Calculated work function and density of states near the Fermi level of films with (010) faces

For 11 films with (010) faces, the work function and density of states near the Fermi level were calculated with VASP at the PBEsol level and are given in the table. Structural relaxation had been carried out beforehand with PBE.

```
crystal         crystal structure    film  work function (eV)  DOS within 0.2 eV of the Fermi level (states/eV per atom)
CoNiCu(010)                  Imm2   9.0 Å                4.88                                                      1.284
TaW(010)                     Cmmm  13.9 Å                4.88                                                      0.859
TiSi2(010)                   Fddd   4.1 Å                4.49                                                      0.769
CuSe2(010)                   Pnnm   9.3 Å                5.19                                                      0.519
PdPtSi2(010)               Pmc2_1  12.1 Å                4.85                                                      0.482
TiAl2(010)                   Cmmm  18.2 Å                4.32                                                      0.470
ZrTiSi4(010)               P2_1/m   7.3 Å                4.41                                                      0.449
HfTa2V2C5(010)               Imm2   8.8 Å                3.91                                                      0.434
CoNiGe2(010)               Pmc2_1  11.9 Å                4.47                                                      0.401
Ti2CrN3(010)                 Immm   6.3 Å                3.38                                                      0.374
MoSiGe(010)                P2_1/m   6.8 Å                4.64                                                      0.373
```

- The density of states near the Fermi level is highest for CoNiCu(010) (1.284 states/eV per atom) and lowest for MoSiGe(010) (0.373 states/eV per atom).
- For most crystals in the table, a larger work function corresponds to a higher density of states near the Fermi level.
- This does not hold for MoSiGe(010) and TiAl2(010): MoSiGe(010) has the larger work function of the two, 4.64 eV compared with 4.32 eV, while its density of states near the Fermi level of 0.373 states/eV per atom is lower than the 0.470 states/eV per atom of TiAl2(010).
- TaW(010) and PdPtSi2(010) differ little in work function (4.88 eV against 4.85 eV) but clearly in density of states near the Fermi level (0.859 states/eV per atom against 0.482 states/eV per atom).